# Table of surface energy and mean nearest-neighbour distance for films with (100) faces that contain nitrogen

Calculated values of the surface energy and mean nearest-neighbour distance for 10 films with (100) faces that contain nitrogen are collected in the table. The calculations used PET-OMat-S in UPET.

```
crystal	crystal structure	film	surface energy (J/m²)	mean nearest-neighbour distance (Å)
Ti3CN2(100)	C2/m	13.5 Å	3.1	2.0735
Sc2InN3(100)	C2/m	9.5 Å	2.0	2.1839
Hf4CN2(100)	I4/mmm	6.7 Å	1.6	2.2211
Cu2IN(100)	C2	4.7 Å	0.3	1.9372
TaWN2(100)	Imm2	7.3 Å	2.2	2.1296
ZrTiN(100)	Pmn2_1	7.8 Å	2.1	2.0633
TaRuN(100)	P4/nmm	6.0 Å	2.6	2.1085
Ta2W2CN3(100)	Imm2	7.3 Å	2.6	2.1252
Sc4InN5(100)	C2/m	13.8 Å	2.9	2.1444
P3N5(100)	Imm2	5.2 Å	1.7	1.5816
```

Ti3CN2(100) has the highest surface energy in the table, 3.1 J/m², and Cu2IN(100) the lowest, 0.3 J/m². The mean nearest-neighbour distance and the surface energy show no clear relation in this table.